### Maximum gap near the Fermi level and distance to the site's neighbours for a set of point defects in crystals that contain oxygen

The values below are calculated, not measured. They give the maximum gap near the Fermi level and distance to the site's neighbours of 8 point defects in crystals that contain oxygen, from PBEsol runs in Quantum ESPRESSO 7.5.

```
crystal	crystal structure	defect	max. gap near the Fermi level (eV)	mean distance to neighbours (Å)
Zr2TiPb3O9	Pm	5.56% P	0.2	2.730
Sr4Sb2O	I4/mmm	25% Bi	0.3	2.605
ZnO	zinc blende	12.5% Cl	0.6	2.345
Li3NbO4	I-43m	N-doped, cell of 32 atoms	2.8	2.278
Ba3MgNb2O9	P-3m1	16.7% Ti	2.8	2.001
SiGeO4	Pmmm	Al-doped, cell of 36 atoms	3.3	1.864
Ba2SiO4	Pnma	N-doped, cell of 28 atoms	3.3	1.723
Zr3HfO8	Pmm2	Nb-doped, cell of 24 atoms	3.4	2.008
```

The distance to the site's neighbours is largest for Zr2TiPb3O9 with 5.56% P (2.730 Å) and smallest for N-doped Ba2SiO4 (1.723 Å). As a rule, the maximum gap near the Fermi level is smaller where the distance to the site's neighbours is larger. The rule does not always hold. Among the departures from this tendency is Nb-doped Zr3HfO8. Its distance to the site's neighbours of 2.008 Å exceeds the 1.864 Å of Al-doped SiGeO4, whereas its maximum gap near the Fermi level (3.4 eV) is larger than the 3.3 eV found for Al-doped SiGeO4.